A computational survey of outward shift of the neighbours, maximum gap near the Fermi level and defect formation energy in point defects in crystals that contain niobium

Calculated values of the outward shift of the neighbours, maximum gap near the Fermi level and defect formation energy are presented for 12 point defects in crystals that contain niobium. The calculations were carried out with Quantum ESPRESSO at the PBEsol level.

```json
[
  {"crystal": "NbPO5", "crystal structure": "P4/nmm", "defect": "O vacancy (next to 1 Nb), cell of 27 atoms", "mean outward shift of neighbours (Å)": 0.33, "max. gap near the Fermi level (eV)": 2.94, "defect formation energy (eV)": 5.9},
  {"crystal": "NaLiNb2O6", "crystal structure": "R3", "defect": "Li vacancy, cell of 39 atoms", "mean outward shift of neighbours (Å)": 0.12, "max. gap near the Fermi level (eV)": 2.89, "defect formation energy (eV)": 5.0},
  {"crystal": "LiNbO3", "crystal structure": "R3c", "defect": "Li vacancy, cell of 39 atoms", "mean outward shift of neighbours (Å)": 0.11, "max. gap near the Fermi level (eV)": 3.26, "defect formation energy (eV)": 5.2},
  {"crystal": "Li2NbSbO6", "crystal structure": "R-3", "defect": "Li vacancy, cell of 39 atoms", "mean outward shift of neighbours (Å)": 0.10, "max. gap near the Fermi level (eV)": 2.83, "defect formation energy (eV)": 5.1},
  {"crystal": "NbBO4", "crystal structure": "I4_1/amd", "defect": "Nb vacancy, cell of 35 atoms", "mean outward shift of neighbours (Å)": 0.10, "max. gap near the Fermi level (eV)": 1.84, "defect formation energy (eV)": 17.4},
  {"crystal": "K2TaNbO6", "crystal structure": "Fm-3m", "defect": "Nb vacancy, cell of 39 atoms", "mean outward shift of neighbours (Å)": 0.09, "max. gap near the Fermi level (eV)": 1.30, "defect formation energy (eV)": 17.6},
  {"crystal": "ScNbO4", "crystal structure": "P2/c", "defect": "Sc-on-Nb antisite, cell of 24 atoms", "mean outward shift of neighbours (Å)": 0.09, "max. gap near the Fermi level (eV)": 3.38, "defect formation energy (eV)": 3.5},
  {"crystal": "NbAlPb2O6", "crystal structure": "Pmm2", "defect": "Pb vacancy, cell of 29 atoms", "mean outward shift of neighbours (Å)": 0.05, "max. gap near the Fermi level (eV)": 1.31, "defect formation energy (eV)": 3.9},
  {"crystal": "NaLiTaNbO6", "crystal structure": "C2", "defect": "O vacancy (site 1 of 3), cell of 29 atoms", "mean outward shift of neighbours (Å)": 0.01, "max. gap near the Fermi level (eV)": 2.58, "defect formation energy (eV)": 5.9},
  {"crystal": "NbFeSb", "crystal structure": "half-Heusler", "defect": "Nb-on-Sb antisite, cell of 24 atoms", "mean outward shift of neighbours (Å)": -0.10, "max. gap near the Fermi level (eV)": 0.31, "defect formation energy (eV)": 2.6},
  {"crystal": "YNbO4", "crystal structure": "P2/c", "defect": "O vacancy (3-fold site), cell of 23 atoms", "mean outward shift of neighbours (Å)": -0.14, "max. gap near the Fermi level (eV)": 2.75, "defect formation energy (eV)": 6.3},
  {"crystal": "NbGaO4", "crystal structure": "Pmc2_1", "defect": "Ga vacancy, cell of 23 atoms", "mean outward shift of neighbours (Å)": -0.45, "max. gap near the Fermi level (eV)": 0.89, "defect formation energy (eV)": 5.5}
]
```

The largest outward shift of the neighbours in the table belongs to the O vacancy in NbPO5 (0.33 Å), and the smallest to the Ga vacancy in NbGaO4 (-0.45 Å). On the whole, the data show a positive tendency, with a larger outward shift of the neighbours mostly found alongside a larger maximum gap near the Fermi level. One exception is the O vacancy in YNbO4 relative to the Nb vacancy in K2TaNbO6. The maximum gap near the Fermi level is 2.75 eV for the O vacancy in YNbO4 and 1.30 eV for the Nb vacancy in K2TaNbO6, but the outward shift of the neighbours of the O vacancy in YNbO4, -0.14 Å, is smaller than the 0.09 Å of the Nb vacancy in K2TaNbO6. The tendency is broken too by the Sc-on-Nb antisite in ScNbO4 relative to the Li vacancy in NaLiNb2O6: despite the larger maximum gap near the Fermi level of the Sc-on-Nb antisite in ScNbO4 (3.38 eV, against 2.89 eV for the Li vacancy in NaLiNb2O6), the outward shift of the neighbours of the Sc-on-Nb antisite in ScNbO4 (0.09 Å) is smaller than that of the Li vacancy in NaLiNb2O6 (0.12 Å). The defects are neutral throughout, and the reported energies assume exchange of atoms with the pure elements.